# Table of minimum direct gaps for crystals of two elements

This table holds calculated minimum direct gaps for 15 crystals of two elements, obtained with PBE in SIESTA. The mean atomic mass followed directly from the chemical formula.

| crystal | mean atomic mass (u) | minimum direct gap (eV) |
|---|---|---|
| Si6Ge (R3m) | 34 | 1.2 |
| Si3Sn (P-4m2) | 51 | 0.5 |
| AgI (zinc blende) | 117 | 1.6 |
| SnO2 (Pbca) | 50 | 0.7 |
| BaF2 (fluorite) | 58 | 6.8 |
| HfS2 (Fd-3m) | 81 | 0.6 |
| Ta2O5 (Pmm2) | 63 | 2.6 |
| MgF2 (fluorite) | 21 | 6.7 |
| CsCl (rock salt) | 84 | 5.0 |
| SrS (rock salt) | 60 | 3.1 |
| HgTe (P3_121) | 164 | 0.8 |
| BeO (wurtzite) | 13 | 7.4 |
| Nb2S5 (C2) | 49 | 0.7 |
| InF3 (R-3c) | 43 | 3.8 |
| Na3P (P6_3/mmc) | 25 | 0.4 |

The smallest minimum direct gap in the table belonged to Na3P (0.4 eV), the largest to BeO (7.4 eV). We saw no clear link between the minimum direct gap and the mean atomic mass of these crystals. For the crystals that contain fluorine, 3 in all, the mean minimum direct gap came to 5.8 eV. The others averaged 2.0 eV.